## Films that contain germanium: calculated mean nearest-neighbour distance and surface energy

The table lists 11 films that contain germanium with their mean nearest-neighbour distance and surface energy, calculated with r2SCAN in the unnamed code.

\begin{tabular}{lrrrr}
\hline
crystal & crystal structure & film & mean nearest-neighbour distance (Å) & surface energy (J/m²) \\
\hline
Ti2SiGe(010) & C2/m & 7.3 Å & 2.6245 & 1.687 \\
WMoSi3Ge(010) & Amm2 & 4.6 Å & 2.5255 & 2.148 \\
CaNiGe(100) & P4/nmm & 8.3 Å & 2.4981 & 0.954 \\
Ru2SiGe(100) & P2\_1 & 14.4 Å & 2.4206 & 1.938 \\
Ge2Sn3C(11-20) & P3m1 & 8.3 Å & 2.4027 & 0.620 \\
CoIrSiGe(100) & P2\_1 & 18.8 Å & 2.3625 & 1.270 \\
IrGeP(100) & Pmn2\_1 & 10.1 Å & 2.3412 & 1.750 \\
K2Ge2Pb2O7(10-10) & P-3 & 10.0 Å & 1.9552 & 0.670 \\
MgGeN2(11-20) & P3m1 & 9.6 Å & 1.8501 & 1.205 \\
GeO2(0001) & P3\_221 & 7.6 Å & 1.7485 & 1.047 \\
GeN2(001) & Pa-3 & 7.0 Å & 1.6206 & 1.910 \\
\hline
\end{tabular}

The mean nearest-neighbour distance does not follow the surface energy in any clear way here. Of all entries, Ti2SiGe(010) has the largest mean nearest-neighbour distance (2.6245 Å) and GeN2(001) has the smallest (1.6206 Å).